Median optical transition energy and extinction coefficient at 193 nm in a set of crystals with the cubic perovskite structure

The table below gives the median optical transition energy and extinction coefficient at 193 nm of 6 crystals with the cubic perovskite structure. I calculated all values with r2SCAN (shifted to the HSE06 gap) in VASP.

\begin{tabular}{lrr}
\hline
crystal & median optical transition energy (eV) & extinction coefficient at 193 nm \\
\hline
PbZrO3 & 7.0 & 1.6 \\
SrSiO3 & 13.7 & 0.1 \\
BaSnO3 & 10.5 & 0.2 \\
SnPbO3 & 7.7 & 1.6 \\
HfPbO3 & 7.3 & 1.3 \\
PbTiO3 & 6.6 & 1.6 \\
\hline
\end{tabular}

Where one crystal has a higher extinction coefficient at 193 nm than another, its median optical transition energy is in most cases lower. The tendency does not hold for SnPbO3 and HfPbO3. The extinction coefficient at 193 nm is 1.6 for SnPbO3 and 1.3 for HfPbO3, so it is higher for SnPbO3, whereas the median optical transition energy of SnPbO3 (7.7 eV) is higher than that of HfPbO3 (7.3 eV).